Results for films that contain oxygen: electron affinity, mean nearest-neighbour distance and band gap

The table lists electron affinity, mean nearest-neighbour distance and band gap for 8 films that contain oxygen, all calculated with r2SCAN in the unnamed plane-wave code.

| crystal | crystal structure | film | electron affinity (eV) | mean nearest-neighbour distance (Å) | band gap (eV) |
|---|---|---|---|---|---|
| HfO2(100) | Pca2_1 | 13.2 Å | 2.720 | 2.007 | 4.67 |
| ThGeO4(001) | I4_1/a | 5.7 Å | 2.476 | 1.859 | 4.42 |
| LaTaO4(010) | C2/c | 17.1 Å | 2.746 | 1.964 | 4.39 |
| Sr2SnO4(110) | Cmce | 5.2 Å | 1.944 | 2.121 | 2.68 |
| ScInCdO4(11-20) | R3m | 3.4 Å | 3.821 | 2.045 | 2.41 |
| GaInO3(0001) | R-3 | 18.8 Å | 3.922 | 1.981 | 2.34 |
| TiGeO4(010) | Cmmm | 12.9 Å | 6.312 | 1.859 | 1.80 |
| InGaZnO4(11-20) | R3m | 5.0 Å | 4.382 | 1.930 | 1.57 |

On the whole, a larger band gap went with a smaller electron affinity in this table. The comparison of HfO2(100) with Sr2SnO4(110) ran the other way. With 4.67 eV against 2.68 eV, HfO2(100) had the larger band gap, yet its electron affinity of 2.720 eV was larger than the 1.944 eV of Sr2SnO4(110). Of the crystals listed, TiGeO4(010) had the largest electron affinity, 6.312 eV, and Sr2SnO4(110) the smallest electron affinity, 1.944 eV.